Table of Debye temperature and volume per atom for crystals of space group Pm

This step of the workflow collects the Debye temperature and volume per atom of 12 crystals of space group Pm, each calculated with SevenNet-0 using SevenNet 0.13.0.

| crystal | elastic Debye temperature (K) | volume per atom (Å³) |
|---|---|---|
| GdY3Ga4O12 | 489.72 | 11.47 |
| HfSi5N8 | 559.74 | 11.64 |
| ZrHfGe2O8 | 400.40 | 11.71 |
| Fe6Co2Ni3Pt | 342.55 | 11.76 |
| Mg3Cu5O8 | 293.73 | 11.88 |
| Ni3RuSi4 | 382.34 | 12.64 |
| Ni6Pt2Si7Ge | 307.27 | 13.17 |
| Hf5GeN8 | 305.82 | 15.32 |
| Ti2TaPd3SiGe2 | 243.68 | 15.74 |
| ZrTa2NiSi4 | 316.92 | 15.81 |
| BaTiSO2 | 313.61 | 18.33 |
| Si3Ge8Sn6C3 | 223.78 | 22.13 |

The two ends of the Debye temperature column are HfSi5N8, whose value of 559.74 K is the highest, and Si3Ge8Sn6C3, whose value of 223.78 K is the lowest. Across most of the table, the crystals with a higher Debye temperature are the ones with a smaller volume per atom. One exception is ZrTa2NiSi4 compared with Mg3Cu5O8: its Debye temperature is higher, 316.92 K against 293.73 K, but its volume per atom of 15.81 Å³ is larger than the 11.88 Å³ of Mg3Cu5O8. If only the 3 crystals that contain hafnium are considered, the mean Debye temperature is 421.99 K. The remaining crystals give a mean of 323.73 K. Calculations of this kind do not show whether all of these crystals can be made, and some of them exist only on paper.